### Band gaps results for crystals of two elements

For 7 crystals of two elements, the band gaps were calculated at the rSCAN level in GPAW 26.7.0. The results are tabulated below. The crystal structures had been relaxed with rev-vdW-DF2 beforehand. The mean atomic mass column was taken from the formula, not from the calculations.

```
crystal	structure	band gap (eV)	mean atomic mass (u)
Ga4As	P-43m	0.00	71
BN	Fmm2	3.86	12
GeC	P-6m2	1.62	42
HfCl3	P-31m	0.00	71
SeBr	Aea2	0.97	79
GeS	R3m	0.50	52
BN	NiAs type	1.74	12
```

In most cases, the crystals with the higher mean atomic mass showed the smaller band gap. SeBr and Ga4As went against this trend. SeBr had the higher mean atomic mass of the two (79 u against 71 u), yet its band gap was larger: 0.97 eV against 0.00 eV.